Crystals of two elements: calculated volume per atom, density of states near the Fermi level and Fermi velocity

Calculated values of the volume per atom, density of states near the Fermi level and Fermi velocity for 17 crystals of two elements are summarized below. The calculations used revPBE as implemented in SIESTA.

\begin{tabular}{lrrr}
\hline
crystal & volume per atom (Å³) & DOS within 0.2 eV of the Fermi level (states/eV per atom) & mean Fermi velocity (×10⁵ m/s) \\
\hline
TiC (rock salt) & 10.33 & 0.2 & 5.7 \\
Pt2Si (I4/mmm) & 16.08 & 0.3 & 10.5 \\
Ag2Au (CdI2 type) & 18.55 & 0.3 & 13.1 \\
LiAl (P4/mmm) & 16.09 & 0.3 & 10.8 \\
TaC (rock salt) & 11.32 & 0.3 & 9.5 \\
Li3Au (Cu3Au type) & 16.00 & 0.3 & 6.9 \\
ScAu2 (I4/mmm) & 18.91 & 0.4 & 5.7 \\
AlNi (R-3m) & 12.68 & 0.4 & 6.1 \\
Al2Rh (P4/mmm) & 17.29 & 0.4 & 7.1 \\
CuW3 (Cu3Au type) & 15.36 & 0.5 & 6.1 \\
NbW (CsCl type) & 17.26 & 0.7 & 7.5 \\
ZrIr (CsCl type) & 18.11 & 0.9 & 5.8 \\
NbMo2 (CdI2 type) & 17.23 & 0.9 & 5.5 \\
IrRu (P4/mmm) & 14.24 & 1.0 & 6.6 \\
FeNi (R-3m) & 11.70 & 1.0 & 3.3 \\
RuW3 (Cu3Au type) & 15.92 & 1.0 & 5.6 \\
ZrPt (CsCl type) & 18.97 & 1.1 & 5.3 \\
\hline
\end{tabular}

The largest volume per atom in the table belongs to ZrPt (18.97 Å³), and the smallest to TiC (10.33 Å³). Within this table, the volume per atom and the density of states near the Fermi level show no clear relation.